I calculated the defect formation energy, outward shift of the neighbours and maximum shift of a host atom of 6 point defects in crystals that contain germanium with r2SCAN+D3(BJ) in VASP, and the table below lists the results.

| crystal | crystal structure | defect | defect formation energy (eV) | mean outward shift of neighbours (Å) | max. shift of a host atom (Å) |
|---|---|---|---|---|---|
| GaGeTe | R-3m | Te-on-Ge antisite, cell of 24 atoms | 1.73 | 0.31 | 0.3 |
| GeSnSe3S | P3m1 | Sn vacancy, cell of 23 atoms | 3.03 | −0.03 | 1.0 |
| Mg8SiGe3 | Pm-3m | Si-on-Ge antisite, cell of 24 atoms | 0.46 | 0.00 | 0.0 |
| GeSnS4 | P3m1 | Sn-on-Ge antisite, cell of 24 atoms | −0.75 | 0.10 | 0.1 |
| GeSn3Se4S4 | P-3m1 | Sn vacancy (next to 3 S and 3 Se), cell of 35 atoms | 2.20 | −0.22 | 2.8 |
| GeSnSe4 | P-3m1 | Se-on-Ge antisite, cell of 24 atoms | 0.96 | 0.08 | 0.1 |

The maximum shift of a host atom and the defect formation energy tend to rise together in this table, although a few rows break the pattern. I note the Sn-on-Ge antisite in GeSnS4 as an exception. Against the Si-on-Ge antisite in Mg8SiGe3, it has the larger maximum shift of a host atom (0.1 Å against 0.0 Å), while its defect formation energy is lower (−0.75 eV against 0.46 eV). Averaged over the 3 crystals that contain selenium, the defect formation energy is 2.06 eV. For the rest it is 0.48 eV. I treat the defects as neutral and take the pure elements as the reservoir for added or removed atoms.